We calculated the minimum direct gaps of 7 crystals that contain caesium using TPSS as implemented in VASP, and the results are collected in the following table. The crystal structures used in these calculations had previously been relaxed at the PBEsol level. Unlike the other columns, the mean atomic mass was obtained from the formula rather than from the calculations.

```
crystal       structure  mean atomic mass (u)  minimum direct gap (eV)
CsRbAl2BrCl5       Imm2                 52.95                      2.2
CsCuO2             Cmcm                 57.11                      1.4
CsLiTa2O6        P4/mmm                 59.77                      2.2
Cs2CoAuF6         Fm-3m                 63.57                      0.9
Cs3GaCl6          Fm-3m                 68.12                      4.1
Cs3BiCl6          Fm-3m                 82.04                      4.2
CsCl          CsCl type                 84.18                      5.6
```

Of all entries, CsCl shows the largest minimum direct gap, 5.6 eV, and Cs2CoAuF6 the smallest, 0.9 eV. In general, a higher mean atomic mass goes along with a larger minimum direct gap in this set. For Cs2CoAuF6 and CsRbAl2BrCl5 the tendency does not hold. With 63.57 u, the mean atomic mass of Cs2CoAuF6 is higher than the 52.95 u of CsRbAl2BrCl5, yet its minimum direct gap, 0.9 eV, is smaller than 2.2 eV.